This table holds calculated values of the maximum shift of a host atom, outward shift of the neighbours and defect formation energy for 10 sulfur vacancies, obtained with PET-OMat-S in UPET 0.3.1.

```
crystal     crystal structure                                                     defect  max. shift of a host atom (Å)  mean outward shift of neighbours (Å)  defect formation energy (eV)
Mg2Zn2SeS3               P3m1        S vacancy (next to 1 Mg and 3 Zn), cell of 31 atoms                          0.993                                 -0.19                          3.71
CuPtAsS2               Cmc2_1  S vacancy (next to 1 As, 2 Cu and 1 Pt), cell of 29 atoms                          0.410                                  0.14                          1.62
MgZn2S3                   R3m                  S vacancy (site 1 of 6), cell of 35 atoms                          0.719                                 -0.11                          3.71
Cu2SeS                   P3m1                  S vacancy (site 1 of 3), cell of 35 atoms                          0.650                                  0.37                          0.83
Na2S             antifluorite                                S vacancy, cell of 47 atoms                          0.105                                  0.11                          0.78
FeS2                     Pnnm                                S vacancy, cell of 23 atoms                          0.184                                  0.02                          1.81
Al2S3                      Cc                  S vacancy (site 1 of 3), cell of 29 atoms                          1.064                                  0.03                          2.68
Mg2Zn3CdS6               P3m1                  S vacancy (site 6 of 6), cell of 35 atoms                          0.704                                 -0.05                          3.52
RbInS2                 I4/mcm                                S vacancy, cell of 31 atoms                          0.228                                 -0.19                          2.37
ZnCd2SeS2                P3m1                  S vacancy (site 3 of 4), cell of 35 atoms                          0.863                                  0.09                          2.61
```

- Of the crystals in the table, 3 contain magnesium. Their mean defect formation energy is 3.65 eV, that of the others 1.81 eV.
- On the whole, the defect formation energy rises with the maximum shift of a host atom, with some exceptions.
- An exception is the S vacancy in Al2S3: its maximum shift of a host atom of 1.064 Å is larger than that of the S vacancy in MgZn2S3 (0.719 Å), while its defect formation energy of 2.68 eV is lower than that of the S vacancy in MgZn2S3 (3.71 eV).

Defect energies refer to neutral defects, with atoms exchanged with the pure elements.